# Results for crystals of two elements: formation energy and volume per atom

For 9 crystals of two elements, the formation energy and volume per atom were computed at the SCAN level in GPAW and are listed here. Unlike the other columns, the mean atomic mass followed directly from the formula.

```
crystal    structure  formation energy (eV/atom)  volume per atom (Å³)  mean atomic mass (u)
ScN         P6_3/mmc                      -2.095                13.348                    29
TaS4          P4/mcc                      -0.643                18.642                    62
LaSn3     Cu3Au type                      -0.625                27.367                   124
Ba3Sb          Fm-3m                      -0.307                41.610                   133
SiC      zinc blende                      -0.307                10.367                    20
GeSe       rock salt                      -0.170                21.985                    76
InN         wurtzite                      -0.075                15.464                    64
GeTe             R3m                      -0.049                26.337                   100
SiPb     zinc blende                       0.387                29.270                   118
```

On the whole, the mean atomic mass tended to be higher where the volume per atom was larger. The trend did not hold for TaS4 and InN: TaS4 had the larger volume per atom (18.642 Å³, against 15.464 Å³ for InN), but its mean atomic mass, 62 u, was lower than that of InN, 64 u.